The table lists change in volume per atom and maximum atomic spin moment for 6 point defects in crystals that contain niobium. We compute all values with PBEsol in VASP.

<table>
<tr><th>crystal</th><th>crystal structure</th><th>defect</th><th>change in volume (%)</th><th>max. spin moment of an atom (μB)</th></tr>
<tr><td>Ba2NbFeO6</td><td>P4/mmm</td><td>8.33% F</td><td>1.309</td><td>3.408</td></tr>
<tr><td>NbVO4</td><td>Imm2</td><td>25% F</td><td>5.228</td><td>2.254</td></tr>
<tr><td>NaLiNb2O6</td><td>R3</td><td>Sn-doped, cell of 40 atoms</td><td>0.922</td><td>0.160</td></tr>
<tr><td>TiTa2NbCo8</td><td>P3m1</td><td>4.17% Al</td><td>0.796</td><td>0.629</td></tr>
<tr><td>TaNbCr4</td><td>F-43m</td><td>Mn-doped, cell of 24 atoms</td><td>-1.409</td><td>2.934</td></tr>
<tr><td>Li3NbO4</td><td>I-43m</td><td>N-doped, cell of 32 atoms</td><td>0.695</td><td>0.438</td></tr>
</table>

The maximum atomic spin moment is largest for Ba2NbFeO6 with 8.33% F (3.408 μB) and smallest for Sn-doped NaLiNb2O6 (0.160 μB). Comparing the maximum atomic spin moment with the change in volume per atom across the table reveals no clear pattern.